Elastic constant C33, volume per atom, phonon-limited electron mobility at 300 K and phonon-limited hole mobility at 300 K across crystals of space group R3m

I ran 6 crystals of space group R3m through Quantum ESPRESSO 7.5 at the PBEsol level. The table gives their elastic constant C33, volume per atom, phonon-limited electron mobility at 300 K and phonon-limited hole mobility at 300 K. Mobilities combine HSE06 bands (VASP) with GGA electron–phonon couplings (Quantum ESPRESSO). Keep in mind that some of these crystals exist only on paper. The calculations do not tell us whether all of them can be made.

| crystal | C33 (GPa) | volume per atom (Å³) | electron mobility at 300 K (cm²/(V s)) | hole mobility at 300 K (cm²/(V s)) |
|---|---|---|---|---|
| Sc2AlGaN4 | 486 | 10.016 | 279.9 | 154.8 |
| GaAlN2 | 413 | 10.946 | 1297.1 | 60.4 |
| ScGaN2 | 295 | 12.800 | 813.9 | 32.2 |
| AlBP2 | 283 | 15.820 | 460.0 | 275.1 |
| BeCdSeS | 144 | 20.675 | 391.4 | 63.2 |
| MgCdSeS | 85 | 25.344 | 288.9 | 19.8 |

MgCdSeS has the largest volume per atom, at 25.344 Å³. Sc2AlGaN4 has the smallest, at 10.016 Å³. Volume per atom and elastic constant C33 put these crystals in exactly opposite orders, without exception. I split the table. The 3 crystals that contain gallium average 11.254 Å³ in volume per atom. The remaining ones average 20.613 Å³.